For 7 crystals of space group Fmmm that contain tungsten, we calculated the density and volume per atom with PBEsol, using GPAW 26.7.0. The results are collected in the following table. Keep in mind that the mean atomic mass comes from the chemical formula, not from the calculations.

```json
[
  {"crystal": "VW2Si6", "density (g/cm³)": 8.221, "mean atomic mass (u)": 65.2, "volume per atom (Å³)": 13.18},
  {"crystal": "NbW2Si6", "density (g/cm³)": 8.448, "mean atomic mass (u)": 69.9, "volume per atom (Å³)": 13.74},
  {"crystal": "NbW2Mo2", "density (g/cm³)": 13.680, "mean atomic mass (u)": 130.5, "volume per atom (Å³)": 15.84},
  {"crystal": "W2MoSi6", "density (g/cm³)": 8.715, "mean atomic mass (u)": 70.2, "volume per atom (Å³)": 13.38},
  {"crystal": "HfCoW", "density (g/cm³)": 15.410, "mean atomic mass (u)": 140.4, "volume per atom (Å³)": 15.13},
  {"crystal": "TaW2Si6", "density (g/cm³)": 9.627, "mean atomic mass (u)": 79.7, "volume per atom (Å³)": 13.74},
  {"crystal": "W2Mo", "density (g/cm³)": 16.482, "mean atomic mass (u)": 154.5, "volume per atom (Å³)": 15.57}
]
```

Crystals with a larger volume per atom mostly have a higher mean atomic mass as well. This does not hold for NbW2Si6 and W2MoSi6. The volume per atom of NbW2Si6 is larger (13.74 Å³ against 13.38 Å³), but its mean atomic mass of 69.9 u is lower than the 70.2 u of W2MoSi6. Of all crystals here, VW2Si6 comes out with the smallest volume per atom, 13.18 Å³. At the other end is NbW2Mo2, with 15.84 Å³. If you take only the 4 crystals that contain silicon, the mean volume per atom is 13.51 Å³, compared with 15.51 Å³ for the rest.